Crystals that contain indium, calculated band gaps

The following values of band gaps were calculated for 15 crystals that contain indium with HSE06@PBE, using GPAW. The geometries used here had been relaxed with PBE. No calculation is involved in the mean atomic mass, which is determined by the formula.

```
crystal      structure  band gap (eV)  mean atomic mass (u)
Al5InN6             R3           4.04                 27.81
Al2GaInN4         Pmm2           2.24                 36.82
Al2GaInP4        P-42m           2.21                 45.30
Sr2NbInO6        Fm-3m           5.63                 47.90
Ga2In3BN6         P3m1           1.10                 48.23
AlIn3N4             Cm           1.24                 53.43
TaInGe2O6       P4/mmm           2.13                 53.70
GaInS3             R3c           0.94                 56.14
Al5In2As6P          Cm           1.70                 60.36
Ga5InAs3P3        P31m           1.08                 65.09
Ga3In2As2P3         Cm           1.15                 68.16
InBSbP            P3m1           0.79                 69.59
GaIn2AsP2           Cm           0.85                 72.71
Al2InSbAs2        Imm2           0.91                 73.40
ZnGaInTe4          I-4           1.51                108.62
```

In most cases, a higher mean atomic mass goes with a smaller band gap. The tendency does not hold for ZnGaInTe4 and GaInS3. Although ZnGaInTe4 has the higher mean atomic mass, 108.62 u compared with 56.14 u, its band gap of 1.51 eV is larger than the 0.94 eV of GaInS3. The mean atomic mass of Sr2NbInO6 (47.90 u) is close to that of Ga2In3BN6 (48.23 u), whereas the band gap differs markedly, at 5.63 eV and 1.10 eV.